Here we look at 7 crystals of space group Fm-3m. Their product of resistivity and mean free path, bulk modulus and Drude plasma energy, given in the table, come from calculations with PBEsol carried out in VASP 6.6.1.

```
crystal  resistivity × mean free path (×10⁻¹⁶ Ω m²)  bulk modulus (GPa)  Drude plasma energy (eV)
K3Ba                                         22.737                   5                       3.2
KLi3                                         14.380                   9                       5.0
TiCu3                                        10.122                 158                       4.3
Nb3Mo                                         4.869                 207                       8.8
Ta3W                                          4.894                 235                       8.6
Fe3W                                          8.015                 246                       4.4
WMo3                                          6.975                 292                       7.8
```

Of all the crystals in the table, WMo3 has the highest bulk modulus, 292 GPa, and K3Ba the lowest, 5 GPa. Broadly speaking, the crystals with a larger product of resistivity and mean free path are those with a lower bulk modulus, though the link is a tendency rather than a rule.

Fe3W and Nb3Mo go against this tendency. Fe3W has the larger product of resistivity and mean free path (8.015 ×10⁻¹⁶ Ω m² against 4.869 ×10⁻¹⁶ Ω m²), yet its bulk modulus is higher: 246 GPa against 207 GPa. Taking the 3 crystals that contain tungsten as one group, we find a mean bulk modulus of 258 GPa, and for all other crystals 95 GPa.